The numbers below are calculated, not measured. They give layer spacing, band gap, mean nearest-neighbour distance and energy above the bulk for 10 sheets that contain selenium, from r2SCAN+D3(BJ)-ATM runs in the unnamed plane-wave code.

| crystal | form | layer spacing (Å) | band gap (eV) | mean nearest-neighbour distance (Å) | energy above the bulk (J/m²) |
|---|---|---|---|---|---|
| Nb2PdSe2S4 | 2 layers | 6.0224 | 0.00 | 2.427 | 0.34 |
| HfTaSe4 | 2 layers | 6.2800 | 0.00 | 2.612 | 0.33 |
| WMoSe4 | 2 layers | 6.6013 | 1.40 | 2.526 | 0.33 |
| Al2GaInTeSe3 | 4 layers | 8.4391 | 1.23 | 2.491 | 0.21 |
| GaSe | 2 layers | 8.0933 | 2.06 | 2.445 | 0.22 |
| PtTeSe | 3 layers | 5.2554 | 0.00 | 2.599 | 0.47 |
| ZrHf2Se6 | 3 layers | 6.2452 | 0.82 | 2.672 | 0.28 |
| Bi2Sb2Te3Se3 | 2 layers | 10.1876 | 0.80 | 2.909 | 0.26 |
| Sn4Se7S | 2 layers | 6.2506 | 1.03 | 2.674 | 0.25 |
| MoSeS | 4 layers | 6.4905 | 1.17 | 2.441 | 0.31 |

If you sort by energy above the bulk, the band gap mostly drops as you go. A higher energy above the bulk tends to mean a smaller band gap. The trend breaks for WMoSe4 and Bi2Sb2Te3Se3. Their energies above the bulk are 0.33 J/m² and 0.26 J/m², their band gaps 1.40 eV and 0.80 eV. So WMoSe4 has the higher energy above the bulk but a larger band gap.